## Calculated density and lattice parameter a of crystals of space group Fd-3m that contain oxygen

The following 11 crystals of space group Fd-3m that contain oxygen are shown with density and lattice parameter a. The calculations used PET-MAD-S 1.6+D3(BJ) and were run in UPET. The mean atomic mass comes from the chemical formula, not from the calculations.

```
crystal   mean atomic mass (u)  density (g/cm³)   a (Å)
TaAgO3                   67.36            7.999  10.381
La2Sn2O7                 57.02            6.811  10.695
AgSbO3                   55.53            6.805  10.272
AgPO3                    37.37            6.464   9.158
AgNbO3                   49.75            5.897  10.387
VAgO3                    41.36            5.803   9.819
La2Ti2O7                 44.14            5.747  10.392
SnO2                     50.24            2.945   8.793
GeO2                     34.88            2.817   7.902
SiO2                     20.03            1.975   7.393
TiO2                     26.62            1.837   8.327
```

- La2Sn2O7 has the largest lattice parameter a in the table, 10.695 Å. SiO2 has the smallest lattice parameter a, 7.393 Å.
- In general, the larger the lattice parameter a, the higher the mean atomic mass.
- This does not hold for La2Ti2O7 and AgSbO3. La2Ti2O7 has the larger lattice parameter a of the two, 10.392 Å against 10.272 Å. Its mean atomic mass of 44.14 u is lower than the 55.53 u of AgSbO3.
- Along SiO2 7.393 Å, GeO2 7.902 Å, SnO2 8.793 Å, one element is replaced by the next one down its group. The lattice parameter a goes up each time.
- For lattice parameter a, TaAgO3 and La2Ti2O7 are close, at 10.381 Å and 10.392 Å. For mean atomic mass they are far apart, at 67.36 u and 44.14 u.